Table of distance to the site's neighbours, change in volume per atom, substitution energy and gap between filled and empty levels for point defects in crystals that contain oxygen

Calculated distance to the site's neighbours, change in volume per atom, substitution energy and gap between filled and empty levels for 13 point defects in crystals that contain oxygen. Method: r2SCAN+rVV10. Code: unnamed code.

\begin{tabular}{lrrrrrr}
\hline
crystal & crystal structure & defect & mean distance to neighbours (Å) & change in volume (\%) & substitution energy (eV) & gap between filled and empty levels (eV) \\
\hline
SrTiO3 & cubic perovskite & Sn-doped, cell of 40 atoms & 2.0101 & 1.54 & 5.08 & 2.35 \\
BiFeO3 & R3c & Cr-doped, cell of 40 atoms & 2.0847 & -2.40 & -1.18 & 1.71 \\
HfSiO4 & I4\_1/amd & Ru-doped, cell of 48 atoms & 2.2084 & -0.47 & 11.03 & 1.39 \\
MgAl2O4 & Cmcm & Ni-doped, cell of 70 atoms & 1.9569 & 0.18 & 5.71 & 1.03 \\
ZnO & zinc blende & Cd-doped, cell of 32 atoms & 2.1634 & 1.98 & 1.11 & 0.96 \\
GeO2 & rutile & Te-doped, cell of 24 atoms & 2.0911 & 6.90 & 5.00 & 0.95 \\
Bi2SeO2 & I4/mmm & Au-doped, cell of 25 atoms & 2.5528 & 5.16 & 2.54 & 0.78 \\
Ba2HfPbO6 & P4/mmm & F-doped, cell of 40 atoms & 2.2615 & 1.94 & -0.85 & 0.00 \\
Ba3SnO & Pm-3m & S-doped, cell of 40 atoms & 2.9422 & 3.66 & 2.15 & 0.00 \\
Y2O3 & Ia-3 & Ba-doped, cell of 40 atoms & 2.5717 & 2.52 & 5.74 & 0.00 \\
LaYO3 & R32 & Ba-doped, cell of 30 atoms & 2.6854 & 2.63 & 4.67 & 0.00 \\
Mg3Zn2O5 & I4/mmm & Bi-doped, cell of 50 atoms & 2.3086 & 5.00 & 8.14 & 0.00 \\
InAgO2 & R-3m & Pb-doped, cell of 28 atoms & 2.2619 & 2.42 & 2.50 & 0.00 \\
\hline
\end{tabular}

Crystals with a larger gap between filled and empty levels mostly have a smaller distance to the site's neighbours. Not without exceptions. One case that does not fit: Au-doped Bi2SeO2 against F-doped Ba2HfPbO6. The gap between filled and empty levels of Au-doped Bi2SeO2 is larger (0.78 eV against 0.00 eV). Its distance to the site's neighbours is larger (2.5528 Å against 2.2615 Å). Same for Cr-doped BiFeO3 and Ni-doped MgAl2O4. Cr-doped BiFeO3 has the larger gap between filled and empty levels, 1.71 eV against 1.03 eV. Its distance to the site's neighbours of 2.0847 Å is still larger than the 1.9569 Å of Ni-doped MgAl2O4.

Only neutral defects are considered. Atoms are exchanged with the pure elements.